**Table of band gap and cohesive energy for crystals of two elements**

The table lists band gap and cohesive energy for 6 crystals of two elements, calculated with r2SCAN+rVV10 in the unnamed code.

| crystal | band gap (eV) | cohesive energy (eV/atom) |
|---|---|---|
| CsCl (CsCl type) | 5.8 | 3.39 |
| HfO2 (Pbca) | 4.8 | 7.98 |
| Ta2O5 (Cmmm) | 2.7 | 7.51 |
| CdS (Fm-3m) | 0.7 | 2.95 |
| GeTe (Fm-3m) | 0.1 | 3.30 |
| TaN (Fm-3m) | 0.0 | 7.62 |

Of all entries, CsCl reaches the largest band gap, 5.8 eV, while TaN has the smallest band gap, 0.0 eV. A plot of cohesive energy against band gap for these crystals would show scatter rather than a trend.